For 13 point defects in crystals that contain zinc, I calculated distance to the site's neighbours and change in volume per atom with PBEsol in VASP, and the table collects them.

```json
[
  {"crystal": "ZnCu", "crystal structure": "CsCl type", "defect": "12.5% Li", "mean distance to neighbours (Å)": 2.516, "change in volume (%)": -0.473},
  {"crystal": "Zn3HgTe2S2", "crystal structure": "Cm", "defect": "12.5% Br", "mean distance to neighbours (Å)": 2.739, "change in volume (%)": -0.042},
  {"crystal": "ZnO", "crystal structure": "I4/mmm", "defect": "N-doped, −0.8% biaxial strain in the (001) plane, cell of 32 atoms", "mean distance to neighbours (Å)": 2.092, "change in volume (%)": 0.047},
  {"crystal": "ZnCdO2", "crystal structure": "R3m", "defect": "25% Sn", "mean distance to neighbours (Å)": 2.146, "change in volume (%)": 0.678},
  {"crystal": "CaZn5", "crystal structure": "P6/mmm", "defect": "6.67% Al", "mean distance to neighbours (Å)": 2.607, "change in volume (%)": 0.688},
  {"crystal": "Zn2SiGeN4", "crystal structure": "Pc", "defect": "12.5% Al", "mean distance to neighbours (Å)": 1.929, "change in volume (%)": 0.813},
  {"crystal": "HgZnTe2", "crystal structure": "R3m", "defect": "12.5% In", "mean distance to neighbours (Å)": 2.819, "change in volume (%)": 0.853},
  {"crystal": "Mg2Zn4Te3S3", "crystal structure": "P3m1", "defect": "Sb-doped, cell of 36 atoms", "mean distance to neighbours (Å)": 2.664, "change in volume (%)": 1.984},
  {"crystal": "Zn5CdS6", "crystal structure": "R3m", "defect": "20% Al", "mean distance to neighbours (Å)": 2.319, "change in volume (%)": 2.049},
  {"crystal": "MgZnCdS3", "crystal structure": "P3m1", "defect": "Te-doped, cell of 24 atoms", "mean distance to neighbours (Å)": 2.770, "change in volume (%)": 3.699},
  {"crystal": "MgZn2O3", "crystal structure": "I-4m2", "defect": "La-doped, cell of 30 atoms", "mean distance to neighbours (Å)": 2.263, "change in volume (%)": 4.934},
  {"crystal": "MgZnO2", "crystal structure": "R3m", "defect": "La-doped, cell of 32 atoms", "mean distance to neighbours (Å)": 2.237, "change in volume (%)": 4.991},
  {"crystal": "MgZnSi2O6", "crystal structure": "R3", "defect": "Bi-doped, cell of 40 atoms", "mean distance to neighbours (Å)": 2.330, "change in volume (%)": 7.709}
]
```

Of all entries, HgZnTe2 with 12.5% In shows the largest distance to the site's neighbours, 2.819 Å, and Zn2SiGeN4 with 12.5% Al the smallest, 1.929 Å. For these crystals, knowing the distance to the site's neighbours tells you little about the change in volume per atom.